### Calculated volume per atom, band gap and density of states near the Fermi level for crystals that contain calcium

I ran PBEsol calculations in VASP for 18 crystals that contain calcium. The table gives their volume per atom, band gap and density of states near the Fermi level.

| crystal | volume per atom (Å³) | band gap (eV) | DOS within 0.2 eV of the Fermi level (states/eV per atom) |
|---|---|---|---|
| Ca3In (Fm-3m) | 31.233 | 0.00 | 0.7 |
| Ca2MgNiO6 (P4/mmm) | 10.931 | 0.00 | 0.6 |
| CaCuBi (P6_3mc) | 22.979 | 0.00 | 0.1 |
| Ca2Hf2SnCl5 (Immm) | 23.189 | 0.00 | 0.3 |
| CaGa2 (R-3m) | 23.779 | 0.00 | 0.5 |
| CaZn5 (P6/mmm) | 16.806 | 0.00 | 0.3 |
| CaScGeH (P-6m2) | 18.789 | 0.00 | 0.1 |
| CaZrFe4 (F-43m) | 14.163 | 0.00 | 0.8 |
| CsKCa2As2 (Pmmm) | 37.344 | 0.00 | 0.3 |
| CaTi2S4 (P2/m) | 19.167 | 0.00 | 0.6 |
| CaZn2Ge2 (P4/nmm) | 18.822 | 0.00 | 0.2 |
| CaCuSnO4 (I4mm) | 11.656 | 0.00 | 0.1 |
| CaRu2Ge2 (I4/mmm) | 17.743 | 0.00 | 0.5 |
| CaScAgN2 (R3m) | 14.650 | 0.00 | 0.5 |
| SrCaNb2O6 (Fm-3m) | 12.795 | 0.00 | 0.2 |
| CaNb2PbO6 (Amm2) | 12.701 | 0.00 | 0.3 |
| Ca2LiGa (Heusler) | 25.323 | 0.00 | 0.6 |
| CaCu2Si2 (I4/mmm) | 15.792 | 0.00 | 0.3 |

The volume per atom of CsKCa2As2 is the largest here, 37.344 Å³. The volume per atom of Ca2MgNiO6 is the smallest, 10.931 Å³. Volume per atom and density of states near the Fermi level don't seem to be related here in any clear way. CaTi2S4 and CaZn2Ge2 have nearly the same volume per atom, 19.167 Å³ and 18.822 Å³. Their density of states near the Fermi level differs clearly, 0.6 states/eV per atom against 0.2 states/eV per atom. Averaged over the 4 crystals that contain oxygen, the volume per atom is 12.021 Å³. For the rest it is 21.413 Å³.